## Calculated transverse speed of sound, Poisson's ratio and shear modulus of crystals of two elements

Below are transverse speed of sound, Poisson's ratio and shear modulus of 15 crystals of two elements. All values were calculated with MACE-MPA-0 in MACE 0.3.16.

| crystal | transverse speed of sound (km/s) | Poisson's ratio | shear modulus (GPa) |
|---|---|---|---|
| TiNi3 (Cu3Au type) | 3.498 | 0.29 | 96.72 |
| CoPt (Pmma) | 2.400 | 0.33 | 90.19 |
| Mn3Co5 (P3m1) | 3.008 | 0.30 | 80.60 |
| Y2O3 (Ia-3) | 3.579 | 0.30 | 62.65 |
| ScPt5 (P6/mmm) | 1.926 | 0.36 | 58.53 |
| AlAs (NiAs type) | 2.762 | 0.31 | 34.79 |
| MnS (rock salt) | 2.767 | 0.24 | 33.02 |
| Li2S (antifluorite) | 4.414 | 0.18 | 31.60 |
| SiSn (zinc blende) | 2.420 | 0.33 | 26.16 |
| ZrV (Cmmm) | 1.876 | 0.39 | 22.69 |
| Si3Sn5 (P3m1) | 1.862 | 0.36 | 16.56 |
| TiNb3 (P2/m) | 1.477 | 0.44 | 16.46 |
| AuO2 (I4_1/amd) | 1.232 | 0.44 | 13.23 |
| MoP2 (Pa-3) | 1.601 | 0.45 | 12.36 |
| Na3P (ReO3 type) | 2.781 | 0.26 | 7.83 |

Where the transverse speed of sound is higher, the Poisson's ratio is usually lower. Compare Y2O3 and MnS: the transverse speed of sound is higher for Y2O3 (3.579 km/s, against 2.767 km/s), but the Poisson's ratio is higher (0.30, against 0.24). Of all crystals here, Li2S has the highest transverse speed of sound and AuO2 the lowest.